# Computed density of states near the Fermi level and Fermi velocity of selected crystals of space group P-6m2

The following table gives calculated density of states near the Fermi level and Fermi velocity for 9 crystals of space group P-6m2. The calculations used WC and were carried out with GPAW. Before the present calculations, each structure was relaxed with LDA.

| crystal | DOS within 0.2 eV of the Fermi level (states/eV per atom) | mean Fermi velocity (×10⁵ m/s) |
|---|---|---|
| ZrMoN2 | 0.53 | 2.64 |
| ZrHfN2 | 0.25 | 6.40 |
| TiTaN2 | 0.43 | 3.93 |
| HfTaN2 | 0.32 | 5.03 |
| TaNbN2 | 0.19 | 4.68 |
| ZrNbN2 | 0.37 | 4.39 |
| ZrTiN2 | 0.26 | 5.42 |
| ZrTaN2 | 0.35 | 4.60 |
| TaMoN2 | 0.51 | 3.60 |

- The density of states near the Fermi level and the Fermi velocity broadly move in opposite directions: where the density of states near the Fermi level is higher, the Fermi velocity is usually lower.
- ZrTiN2 and TaNbN2 run against the tendency: with a density of states near the Fermi level of 0.26 states/eV per atom against 0.19 states/eV per atom, ZrTiN2 has the higher density of states near the Fermi level, whereas its Fermi velocity, 5.42 ×10⁵ m/s against 4.68 ×10⁵ m/s, is higher.
- Values of the density of states near the Fermi level lie between 0.19 states/eV per atom, for TaNbN2, and 0.53 states/eV per atom, for ZrMoN2.